**Properties of crystals that contain nitrogen: density and mean nearest-neighbour distance**

The table below lists the density and mean nearest-neighbour distance of 7 crystals that contain nitrogen, calculated with PET-OMat-S in UPET. No calculation is involved in the mean atomic mass, which is obtained from the formula of each crystal.

| crystal | structure | density (g/cm³) | mean atomic mass (u) | mean nearest-neighbour distance (Å) |
|---|---|---|---|---|
| TaNbAl2N4O2 | P1 | 4.2 | 41.6 | 1.84 |
| MnSiN2 | Pna2_1 | 4.1 | 27.8 | 1.85 |
| ZrSi2N4 | R3m | 4.5 | 29.1 | 1.87 |
| AlGa3P2N2 | P3m1 | 4.2 | 40.8 | 2.07 |
| Hf2W2N5 | C2/m | 12.7 | 88.3 | 2.11 |
| V3W4N7 | P3m1 | 12.1 | 70.4 | 2.14 |
| Y5AlN6 | P-6m2 | 4.7 | 46.3 | 2.22 |

Among these crystals, Y5AlN6 shows the largest mean nearest-neighbour distance (2.22 Å), while TaNbAl2N4O2 shows the smallest (1.84 Å). Crystals with a higher density generally have a larger mean nearest-neighbour distance as well. Compared with Y5AlN6, Hf2W2N5 has a higher density (12.7 g/cm³ versus 4.7 g/cm³) but a smaller mean nearest-neighbour distance (2.11 Å versus 2.22 Å), contrary to the general pattern.